Below are 12 crystals of two elements. For each one the table gives the Debye temperature, bulk modulus, elastic constant C44 and Poisson's ratio, as calculated with PBE+D3 in CP2K.

```
crystal,structure,elastic Debye temperature (K),bulk modulus (GPa),C44 (GPa),Poisson's ratio
SiC,wurtzite,1163.54,218.60,158.13,0.159
BaLi2,P6/mmm,164.19,9.74,9.50,0.238
BaHg,CsCl type,137.16,25.91,18.28,0.262
LaSn3,Cu3Au type,212.77,57.68,35.71,0.292
Ba2O3,I4_1md,261.97,57.13,18.52,0.312
Ba2S3,I4_1md,199.59,34.89,8.49,0.320
LaHg,CsCl type,155.50,57.15,27.93,0.344
CdTe,zinc blende,152.87,39.85,18.35,0.356
CdTe,wurtzite,147.30,39.47,9.94,0.365
CdS,zinc blende,214.43,59.88,25.41,0.373
CdSe,zinc blende,173.90,50.34,20.81,0.374
HgTe,wurtzite,120.69,39.04,9.27,0.374
```

In most cases, the crystals with a higher bulk modulus also show a higher elastic constant C44. Exceptions exist. For Ba2S3, the bulk modulus is 34.89 GPa and the elastic constant C44 8.49 GPa, for BaLi2 they are 9.74 GPa and 9.50 GPa, so the bulk modulus of Ba2S3 is higher while its elastic constant C44 is lower. Likewise, the bulk modulus of HgTe (39.04 GPa) is higher than that of BaHg (25.91 GPa), yet the elastic constant C44 of HgTe is lower, at 9.27 GPa against 18.28 GPa. Moving one element down its group gives the series CdS 59.88 GPa, CdSe 50.34 GPa, CdTe (zinc blende) 39.85 GPa. The bulk modulus decreases at each step. The highest bulk modulus in the table belongs to SiC (218.60 GPa). The lowest bulk modulus belongs to BaLi2 (9.74 GPa).